**Transverse speed of sound and lattice parameter a for a set of crystals of space group P-43m**

Below are the transverse speed of sound and lattice parameter a of 10 crystals of space group P-43m, all calculated in the chgnet package at the CHGNet 0.3.0 level.

\begin{tabular}{lrr}
\hline
crystal & transverse speed of sound (km/s) & a (Å) \\
\hline
ZnCd3Te4 & 0.7 & 6.51 \\
Ga4Sb3As & 1.1 & 6.09 \\
ZnCd3Se4 & 1.0 & 6.09 \\
Ga3InAs4 & 0.8 & 5.88 \\
Ge7Sn & 0.9 & 5.88 \\
ZnCd3S4 & 1.6 & 5.82 \\
AlIn3P4 & 1.4 & 5.81 \\
Ga4As3N & 1.4 & 5.48 \\
SiGe3C4 & 2.6 & 4.54 \\
Si3GeC4 & 3.5 & 4.43 \\
\hline
\end{tabular}

Of all entries, Si3GeC4 has the highest transverse speed of sound, at 3.5 km/s, while ZnCd3Te4 has the lowest, at 0.7 km/s. Crystals with a larger lattice parameter a mostly have a lower transverse speed of sound.

Ga4Sb3As goes against this: its lattice parameter a is larger than that of Ga3InAs4 (6.09 Å against 5.88 Å), yet its transverse speed of sound is higher (1.1 km/s against 0.8 km/s). The 3 crystals that contain germanium have a mean transverse speed of sound of 2.3 km/s, the others one of 1.1 km/s. In the series ZnCd3S4 1.6 km/s, ZnCd3Se4 1.0 km/s, ZnCd3Te4 0.7 km/s, one element moves down its group and the transverse speed of sound falls at each step.